# A table of ionisation energy, minimum direct gap and electron affinity for films that contain aluminium

We calculated the ionisation energy, minimum direct gap and electron affinity of 9 films that contain aluminium with LDA, using VASP. The table shows the results. The crystal structures had been relaxed with PBEsol before these calculations.

| crystal | crystal structure | film | ionisation energy (eV) | minimum direct gap (eV) | electron affinity (eV) |
|---|---|---|---|---|---|
| Al6As5P(010) | Cm | 12.0 Å | 5.578 | 1.5 | 4.625 |
| AlIn2As3(010) | Imm2 | 18.9 Å | 5.152 | 0.7 | 4.497 |
| Al2O3(0001) | R-3c | 8.7 Å | 7.021 | 4.9 | 2.174 |
| AlAgSeS(010) | Cc | 12.2 Å | 6.005 | 1.7 | 4.363 |
| Al4SbAs2P(010) | Cm | 10.2 Å | 5.406 | 0.9 | 4.793 |
| AlIn4As2P3(010) | Cm | 8.3 Å | 5.403 | 1.2 | 4.230 |
| AlGa2In2P5(010) | Imm2 | 6.0 Å | 5.375 | 0.6 | 5.214 |
| Al2AsP(11-20) | R3m | 17.7 Å | 5.636 | 1.4 | 4.727 |
| AlBN2(11-20) | P3m1 | 7.1 Å | 5.258 | 2.5 | 2.806 |

Al2O3(0001) has the largest minimum direct gap in the table, 4.9 eV, and AlGa2In2P5(010) has the smallest, 0.6 eV. As a tendency, the minimum direct gap decreases as the electron affinity increases, so crystals with a larger electron affinity mostly show a smaller minimum direct gap.

Al6As5P(010) and AlIn4As2P3(010) break the pattern. The electron affinity is 4.625 eV for Al6As5P(010) and 4.230 eV for AlIn4As2P3(010), yet the minimum direct gap of Al6As5P(010), 1.5 eV, is larger than the 1.2 eV of AlIn4As2P3(010). Likewise, Al2AsP(11-20) has a larger electron affinity than AlIn2As3(010) (4.727 eV and 4.497 eV), while its minimum direct gap is larger, with 1.4 eV compared with 0.7 eV.